Crystals of space group Cm and their Debye temperature, formation energy and shear modulus

We calculated the Debye temperature, formation energy and shear modulus of 18 crystals of space group Cm with MACE-MPA-0 in MACE. The results are collected in the table below. Unlike the other columns, the mean atomic mass is fixed by the formula and needs no calculation.

```
crystal      elastic Debye temperature (K)  mean atomic mass (u)  formation energy (eV/atom)  shear modulus (GPa)
GeB4                                 696.7                    23                       0.204                79.35
Nb3V2N5                              651.8                    45                      -0.946               131.77
TaV2N3                               550.4                    54                      -0.965               115.36
Ta3Nb4VC2N6                          526.3                    67                      -0.809               124.93
TaNb3As4                             435.9                    95                      -0.609               105.37
Al3AsPN                              434.2                    33                      -0.613                36.29
Ta3Nb2C5                             411.9                    79                      -0.236                86.79
CrFeCo2N4                            390.1                    35                      -0.113                37.90
BaSr3Cu4O8                           358.0                    49                      -1.824                37.82
Lu2ScNbO7                            343.4                    55                      -3.471                38.28
Al2GaAs3                             337.4                    58                      -0.443                34.61
GaB5Sb5As                            332.6                    67                       0.321                41.47
YScAsTe                              310.3                    84                      -1.412                42.15
PtIr7SiGe7                           301.4                   130                      -0.401                70.16
Ga4Sb2AsP                            274.6                    79                      -0.246                30.35
Ni3Ag2Sn2                            220.1                    90                       0.024                24.91
Cd6TeSe4S                            172.8                    96                      -0.607                13.57
Cd6TeSe5                             167.8                   100                      -0.608                13.22
```

In general, the Debye temperature is higher where the shear modulus is higher, although there are exceptions. The tendency does not hold for PtIr7SiGe7 and Al3AsPN. For PtIr7SiGe7, the shear modulus is 70.16 GPa and the Debye temperature is 301.4 K. For Al3AsPN, they are 36.29 GPa and 434.2 K. So PtIr7SiGe7 has the higher shear modulus but the lower Debye temperature. The highest shear modulus in the table belongs to Nb3V2N5 (131.77 GPa), and the lowest to Cd6TeSe5 (13.22 GPa).